Listed here are 8 crystals that contain scandium together with their formation energy and band gap. The calculations used r2SCAN as implemented in GPAW.

| crystal | formation energy (eV/atom) | band gap (eV) |
|---|---|---|
| ScNbC2 (P4/mmm) | -0.772 | 0.00 |
| MgScAu6 (P-6m2) | -0.512 | 0.00 |
| Sc3CoC4 (Immm) | -0.606 | 0.00 |
| YScNb2O8 (P2) | -3.418 | 4.04 |
| ScRh3B (Pm-3m) | -0.799 | 0.00 |
| Sc2Ir (I4/mcm) | -0.848 | 0.00 |
| Y3ScB8 (P6/mmm) | -0.691 | 0.00 |
| Sc4AlIn3N8 (Pm) | -1.167 | 1.56 |

MgScAu6 and YScNb2O8 mark the two ends of the range in formation energy, with -0.512 eV/atom and -3.418 eV/atom. As a rule, the entries with a larger band gap are those with a lower formation energy.